Calculated values of defect formation energy, maximum shift of a host atom and density of states near the Fermi level for 7 point defects in crystals that contain indium follow. Method: PBEsol, program: unnamed code.

| crystal | crystal structure | defect | defect formation energy (eV) | max. shift of a host atom (Å) | DOS within 0.4 eV of the Fermi level (states/eV per atom) |
|---|---|---|---|---|---|
| LiIn2Ru | Heusler | Ru vacancy, cell of 31 atoms | −0.2 | 0.06 | 0.439 |
| In8As5N3 | I-4m2 | N vacancy (site 1 of 2), cell of 31 atoms | 0.3 | 0.21 | 0.345 |
| YIn5Co | P4/mmm | Co vacancy, cell of 27 atoms | 0.7 | 0.03 | 0.444 |
| Ca4In2N | I4_1/amd | In vacancy, cell of 27 atoms | 2.1 | 0.12 | 0.388 |
| Ga3InSb2As2 | Pmm2 | Ga vacancy (site 1 of 2), cell of 31 atoms | 2.2 | 0.67 | 0.286 |
| Ga3In5Ir4 | P-43m | H interstitial, cell of 49 atoms | 0.1 | 0.15 | 0.462 |
| Ga6InSb5As2 | R3m | As interstitial, cell of 43 atoms | 1.9 | 1.52 | 0.129 |

As a rule, the entries with larger maximum shifts of a host atom show lower densities of states near the Fermi level. Compare the H interstitial in Ga3In5Ir4 with the Ru vacancy in LiIn2Ru: maximum shift of a host atom 0.15 Å and 0.06 Å, density of states near the Fermi level 0.462 states/eV per atom and 0.439 states/eV per atom. Here the larger maximum shift of a host atom comes with the higher density of states near the Fermi level.